Calculated elastic constant C12, electron mean free path at 300 K and phonon-limited resistivity at 300 K for crystals that contain carbon

We use the unnamed code to calculate, with PBEsol, the elastic constant C12, electron mean free path at 300 K and phonon-limited resistivity at 300 K of 9 crystals that contain carbon. The table collects the results.

| crystal | structure | C12 (GPa) | electron mean free path at 300 K (nm) | resistivity from phonons at 300 K (μΩ cm) |
|---|---|---|---|---|
| Ti4CN3 | P4/mmm | 198.30 | 4.66 | 16.74 |
| Mo2AlC | P-6m2 | 186.48 | 4.67 | 25.48 |
| Ta2W3C5 | P-6m2 | 229.84 | 4.84 | 26.92 |
| Ti2NbCN2 | I4/mmm | 230.42 | 5.04 | 17.54 |
| TiAlC2 | R-3m | 143.67 | 6.85 | 14.46 |
| Nb4MoCN4 | P3m1 | 205.95 | 7.34 | 37.04 |
| Nb2SnC | P6_3/mmc | 103.22 | 7.81 | 14.76 |
| Hf3C2N | I4/mmm | 156.02 | 11.79 | 12.19 |
| Hf2TiC2N | P-3m1 | 129.43 | 14.06 | 11.06 |

Where the elastic constant C12 is higher, the phonon-limited resistivity at 300 K tends to be higher too. Compare Ti2NbCN2 and Nb4MoCN4. The elastic constant C12 of Ti2NbCN2 is higher, 230.42 GPa against 205.95 GPa, but its phonon-limited resistivity at 300 K is lower: 17.54 μΩ cm against 37.04 μΩ cm. Of all entries, Ti2NbCN2 shows the highest elastic constant C12 (230.42 GPa), while Nb2SnC shows the lowest elastic constant C12 (103.22 GPa).